### Calculated density of states near the Fermi level, work function and mean nearest-neighbour distance of films that contain germanium

The table below gives the density of states near the Fermi level, work function and mean nearest-neighbour distance for 11 films that contain germanium. All values were obtained from PBEsol calculations carried out in GPAW.

```
crystal	crystal structure	film	DOS within 0.2 eV of the Fermi level (states/eV per atom)	work function (eV)	mean nearest-neighbour distance (Å)
Si3GeSnC3(11-20)	P3m1	8.4 Å	0.3	4.669	1.9485
Li2ZnGe(110)	F-43m	10.8 Å	0.2	3.350	2.5743
Ti2SiGe3(001)	P2/c	8.7 Å	0.7	4.001	2.5611
TiSiGe(010)	P2_1/c	9.8 Å	0.6	4.047	2.5151
Ni2Ge(010)	Pnma	5.7 Å	0.7	4.863	2.3603
Hf3Co2Ge3(001)	Cmcm	13.2 Å	0.7	4.527	2.4872
Si2GeC(100)	Pmn2_1	5.1 Å	0.4	4.857	2.0022
CoNiSi3Ge(11-20)	R3m	5.7 Å	0.6	4.883	2.3192
BaGe5(110)	Imma	6.3 Å	0.3	3.972	2.6836
HfNiSiGe(100)	Pmn2_1	5.8 Å	0.6	4.301	2.4552
W2MoSi5Ge(010)	Cm	6.8 Å	0.7	4.394	2.5437
```

With a mean nearest-neighbour distance of 2.6836 Å, BaGe5(110) stands at the upper end of the range, while Si3GeSnC3(11-20), at 1.9485 Å, marks the lower end. A larger work function is, for most of the crystals, accompanied by a smaller mean nearest-neighbour distance. Comparing Ni2Ge(010) and Si3GeSnC3(11-20) shows a deviation from this behaviour, since Ni2Ge(010) combines a larger work function (4.863 eV against 4.669 eV) with a mean nearest-neighbour distance that is larger (2.3603 Å against 1.9485 Å).